The following table contains calculated values of defect formation energy and density of states near the Fermi level for 12 point defects in crystals that contain carbon. The calculations were carried out in VASP with r2SCAN.

| crystal | crystal structure | defect | defect formation energy (eV) | DOS within 0.4 eV of the Fermi level (states/eV per atom) |
|---|---|---|---|---|
| Si2GeSnC2 | P3m1 | Ge vacancy (site 1 of 2), cell of 47 atoms | 0.09 | 0.089 |
| Zr2CN | P4/mmm | C interstitial, cell of 33 atoms | 4.57 | 0.241 |
| HfTaNb2C4 | P4mm | Nb vacancy (site 1 of 2), cell of 31 atoms | 4.68 | 0.259 |
| HfTa3C4 | Pm-3m | C vacancy (next to 2 Hf and 4 Ta), cell of 31 atoms | 1.02 | 0.294 |
| Zr6CN5 | P-3m1 | N vacancy (site 2 of 3), cell of 35 atoms | 3.68 | 0.308 |
| Ti2CN | R-3m | C vacancy, cell of 27 atoms | 1.25 | 0.318 |
| Ti4Al2WC3 | R3m | Ti vacancy (site 1 of 4), cell of 39 atoms | 6.41 | 0.339 |
| Hf3W3C5 | Cm | W-on-Hf antisite (site 2 of 2), cell of 33 atoms | 2.74 | 0.346 |
| Ti3Ta3Al2C4 | P3m1 | C vacancy (site 2 of 4), cell of 47 atoms | 2.81 | 0.387 |
| TaWC | P3m1 | Ta vacancy, cell of 26 atoms | 4.22 | 0.413 |
| Ta2Nb4C3 | Cm | Nb vacancy (site 1 of 4), cell of 26 atoms | 4.93 | 0.441 |
| Zr3CN | R-3 | C-on-N antisite, cell of 30 atoms | 2.11 | 0.586 |

The highest density of states near the Fermi level in the table is found for the C-on-N antisite in Zr3CN (0.586 states/eV per atom), and the lowest density of states near the Fermi level for the Ge vacancy in Si2GeSnC2 (0.089 states/eV per atom). In this table, defect formation energy and density of states near the Fermi level are not related in any clear way.